I calculated the elastic constant C11, density and elastic constant C33 of 16 crystals of space group I4/mmm with SevenNet-0 in SevenNet and list the results in the table below.

| crystal | C11 (GPa) | density (g/cm³) | C33 (GPa) |
|---|---|---|---|
| Ba4CdO5 | 96.1 | 5.98 | 88 |
| Ba4SrO5 | 110.5 | 5.60 | 105 |
| Ba4PbO5 | 103.3 | 6.51 | 109 |
| Bi2SeO2 | 135.4 | 9.21 | 111 |
| Co2PdSi6 | 160.5 | 5.19 | 148 |
| TiAu8 | 150.6 | 16.83 | 156 |
| TiAl2Co | 193.3 | 4.78 | 189 |
| MgPd2Pt5 | 219.8 | 16.07 | 211 |
| Pd2Pt3 | 307.0 | 16.90 | 226 |
| CrBe12 | 281.5 | 2.50 | 233 |
| Ta2CuRh | 200.0 | 14.08 | 258 |
| Co2NiPt | 233.6 | 12.66 | 263 |
| Ta2Mo3 | 294.6 | 12.86 | 285 |
| Nb2W3 | 284.4 | 14.46 | 293 |
| Zr2NbO6 | 317.4 | 6.17 | 394 |
| ZrV2N3 | 348.5 | 6.47 | 451 |

I observe a tendency for the elastic constant C33 to increase along with the elastic constant C11, with some exceptions. An exception is found for Pd2Pt3 and Co2NiPt: the elastic constant C11 of Pd2Pt3 is higher (307.0 GPa against 233.6 GPa), yet its elastic constant C33 is lower (226 GPa against 263 GPa). I find the highest elastic constant C33 for ZrV2N3 and the lowest for Ba4CdO5, at 451 GPa and 88 GPa respectively.